The table lists the density and volume per atom of 12 crystals that contain aluminium, calculated with PBE in VASP 6.6.1. Calculations of this kind do not show whether all of these crystals can be made, and some of them exist only on paper.

\begin{tabular}{lrr}
\hline
crystal & density (g/cm³) & volume per atom (Å³) \\
\hline
Al2In3SbAs4 (R3m) & 4.800 & 28.4 \\
AlCuW2O8 (P2) & 7.572 & 10.7 \\
Al4CoNi (R-3m) & 4.107 & 15.2 \\
Co3AlB (Pm-3m) & 6.680 & 10.7 \\
Ti4AlCuSe8 (F-43m) & 5.018 & 21.6 \\
AlIn2As3 (I-4m2) & 4.863 & 27.4 \\
Al3GaIn2P2N4 (P1) & 4.548 & 15.2 \\
Y2Sc4AlGa3In2N12 (C2) & 5.822 & 11.8 \\
Al2Cd (I4/mmm) & 4.860 & 19.0 \\
ZnAl2Ga2CdO8 (C2/m) & 5.453 & 10.9 \\
Al2CoCu (Pmc2\_1) & 5.751 & 12.7 \\
AlGaIn2AsP3 (Pm) & 4.225 & 24.3 \\
\hline
\end{tabular}

When we move to crystals whose volume per atom is larger, the density mostly becomes lower. AlIn2As3 runs against this tendency: its volume per atom is larger than that of Al4CoNi (27.4 Å³ against 15.2 Å³), yet its density is higher (4.863 g/cm³ against 4.107 g/cm³). The atoms of AlIn2As3 are heavier on average than those of Al4CoNi, 80.2 u against 37.6 u. This outweighs the larger volume per atom of AlIn2As3 and makes it the denser crystal. The mean density is 6.114 g/cm³ among the 3 crystals that contain copper, compared with 5.040 g/cm³ among the others.